## Table of yttrium-doped crystals with maximum gap near the Fermi level and change in volume per atom

For 13 yttrium-doped crystals I calculated the maximum gap near the Fermi level and change in volume per atom with r2SCAN+rVV10, using the unnamed code, and collected the results in the table below.

```
crystal   crystal structure                     defect  max. gap near the Fermi level (eV)  change in volume (%)
ScTaO4                 P2/c  Y-doped, cell of 24 atoms                                 4.7                 2.276
ScInTe3              Cmc2_1  Y-doped, cell of 30 atoms                                 0.8                 1.501
GeSb2Te4                R3m  Y-doped, cell of 28 atoms                                 0.3                 0.836
SnS2                 P6_3mc  Y-doped, cell of 24 atoms                                 1.1                -0.476
BaTiO3                 P4mm  Y-doped, cell of 40 atoms                                 2.4                -2.004
Zn3CdO4                  Cm  Y-doped, cell of 32 atoms                                 0.8                 2.770
BaZrO3               I4/mcm  Y-doped, cell of 40 atoms                                 3.9                 1.673
CaSc2O4                Cmcm  Y-doped, cell of 42 atoms                                 3.2                -0.304
SrTiO3     cubic perovskite  Y-doped, cell of 40 atoms                                 2.3                 4.618
Mg2Zn5O7                R3m  Y-doped, cell of 42 atoms                                 1.0                 2.842
WO3                  P4/nmm  Y-doped, cell of 32 atoms                                 1.5                 5.272
Ba3P4                  Fdd2  Y-doped, cell of 28 atoms                                 0.6                -3.233
InSe                  P-6m2  Y-doped, cell of 32 atoms                                 0.8                 1.649
```

In this set, Y-doped WO3 has the largest change in volume per atom, 5.272 %, and Y-doped Ba3P4 the smallest, -3.233 %. For these crystals, knowing the change in volume per atom doesn't tell you much about the maximum gap near the Fermi level. Averaged over the 3 crystals that contain barium, the change in volume per atom comes to -1.188 %, compared with 2.098 % for the remaining ones. Y-doped BaZrO3 and Y-doped InSe have nearly the same change in volume per atom (1.673 % and 1.649 %), but their maximum gap near the Fermi level differs clearly: 3.9 eV against 0.8 eV.